Calculations with PBEsol0 in PySCF gave the minimum direct gaps of 6 crystals that contain tin, which the table reports. Structural relaxation was done in advance, with PBE+D3(BJ). The calculations do not determine the mean atomic mass, which the formula gives. Not all of these crystals are necessarily possible to make. Calculations of this type cannot decide that, and some exist only on paper.

```
crystal,structure,mean atomic mass (u),minimum direct gap (eV)
SnS2,CdI2 type,61,3.09
HfSnSe2S2,P3m1,87,2.75
SnSeS,P3m1,77,2.53
SnSeS,C2/m,77,2.22
SnPbSbP,R3m,120,1.82
SnPbBiP,R3m,141,1.01
```

The minimum direct gap is largest for SnS2, at 3.09 eV, and smallest for SnPbBiP, at 1.01 eV. In most cases, a higher mean atomic mass goes with a smaller minimum direct gap. The tendency does not hold for HfSnSe2S2 compared with SnSeS (C2/m). Although the mean atomic mass of HfSnSe2S2 is higher, at 87 u against 77 u, its minimum direct gap of 2.75 eV is larger than the 2.22 eV of SnSeS (C2/m).